**Calculated band gap and volume per atom for crystals that contain selenium**

For 12 crystals that contain selenium, the band gap and volume per atom were calculated with PBE using GPAW 26.7.0, and the results are collected in the table.

```
crystal              band gap (eV)  volume per atom (Å³)
Be2TeSe (Cm)                  2.16                19.977
HgAl2Se4 (I-4)                1.46                26.902
CsScTeSe (Pmm2)               1.41                44.185
K5AgSe3 (P-62m)               1.04                37.655
Al2Ag2TeSe3 (C2)              1.03                26.743
Zn2TeSe (Pmc2_1)              0.98                26.305
TeSe2 (C2)                    0.53                29.499
Zn3Cd3Te4Se2 (P3m1)           0.21                30.461
Na2AgAuTeSe (Pmm2)            0.00                24.201
InAuSe (Cmme)                 0.00                34.662
Tl5AgSe3 (P-62m)              0.00                32.316
Ni4Te3Se (P-3m1)              0.00                17.735
```

Comparing the volume per atom with the band gap gave no clear pattern for the crystals in the table.

These calculations did not show whether all of these crystals can be made, and some of them exist only on paper.